Data on iodine-doped crystals that contain tellurium: distance to the site's neighbours and substitution energy

The following data cover 12 iodine-doped crystals that contain tellurium. Their distance to the site's neighbours and substitution energy were calculated with r2SCAN, using the unnamed code.

| crystal | crystal structure | defect | mean distance to neighbours (Å) | substitution energy (eV) |
|---|---|---|---|---|
| PdTe | NiAs type | I-doped, cell of 32 atoms | 2.9336 | 0.464 |
| Pt3Te4 | R-3m | I-doped, cell of 28 atoms | 2.8081 | 0.552 |
| CdHg2Te3 | P3m1 | I-doped, cell of 24 atoms | 3.1908 | 0.177 |
| Y4Te4SeS | Imm2 | I-doped, cell of 30 atoms | 3.3111 | 0.312 |
| Sb3Te2 | R-3m | I-doped, cell of 65 atoms | 3.4297 | -0.700 |
| GeSb2Te4 | R3m | I-doped, cell of 28 atoms | 3.2263 | 0.301 |
| Te | P3_221 | I-doped, cell of 27 atoms | 3.3163 | 0.294 |
| NaSc2AgTe4 | P4/mmm | I-doped, cell of 32 atoms | 3.1489 | 0.256 |
| Ga2TeS2 | I4_1md | I-doped, cell of 30 atoms | 2.6667 | 1.220 |
| ZrTe | WC type | I-doped, cell of 36 atoms | 2.9595 | 1.360 |
| HgTe | P3_221 | I-doped, cell of 24 atoms | 2.9923 | 0.186 |
| Cd7HgTe2Se6 | Amm2 | I-doped, cell of 32 atoms | 3.0458 | 0.889 |

The distances to the site's neighbours and substitution energies broadly run in opposite directions: crystals with a larger distance to the site's neighbours mostly show a lower substitution energy. The tendency does not hold for I-doped Y4Te4SeS and I-doped HgTe. Here the crystal with the larger distance to the site's neighbours, I-doped Y4Te4SeS (3.3111 Å against 2.9923 Å), has the higher substitution energy (0.312 eV against 0.186 eV). The largest distance to the site's neighbours in the table belongs to I-doped Sb3Te2, at 3.4297 Å, and the smallest to I-doped Ga2TeS2, at 2.6667 Å.

The defects are neutral, and their energies are for atoms exchanged with the pure elements.